Calculated mean nearest-neighbour distance, shear modulus and bulk modulus for 10 crystals of space group C2/m (MACE-MPA-0+D3(BJ), MACE).

```
crystal	mean nearest-neighbour distance (Å)	shear modulus (GPa)	bulk modulus (GPa)
Sb4Te3S3	2.780	11.8	28
As2S3	2.388	12.7	25
As2Se3	2.539	14.7	23
As2Te3	2.757	15.6	26
Bi4Sb2Te9	3.062	18.1	39
Hf2Zn2GeO8	1.968	23.5	72
Mg2Ge3O8	1.906	53.6	142
ZrZnO3	2.006	58.7	129
ScAlCu2O4	1.883	58.7	155
YSc2N3	2.273	149.1	184
```

Range of bulk modulus: from 23 GPa for As2Se3 up to 184 GPa for YSc2N3. Most crystals with a higher shear modulus have a higher bulk modulus too, but the trend is not strict. The trend fails for As2Se3 and Sb4Te3S3. Although the shear modulus of As2Se3 is higher (14.7 GPa, against 11.8 GPa), its bulk modulus is lower, at 23 GPa against 28 GPa.